Calculated minimum direct gap and lattice parameter a of crystals of space group P-43m

We consider 7 crystals of space group P-43m. Their minimum direct gap and lattice parameter a were calculated at the optB88-vdW level with SIESTA and are listed in the table.

```
crystal,minimum direct gap (eV),a (Å)
Mg3HgTe4,1.31,6.540
Mg3CdTe4,1.86,6.533
Al3InSb4,0.79,6.341
Al4Sb3P,1.06,6.067
Ag3AuCl4,0.86,6.038
Al3InAs4,1.21,5.857
Al3InP4,1.81,5.644
```

The minimum direct gap ranges from 0.79 eV for Al3InSb4 to 1.86 eV for Mg3CdTe4. Within this table, the minimum direct gap and the lattice parameter a show no clear relation. The minimum direct gap falls steadily through the series Al3InP4 1.81 eV, Al3InAs4 1.21 eV, Al3InSb4 0.79 eV, in which one element moves down its group.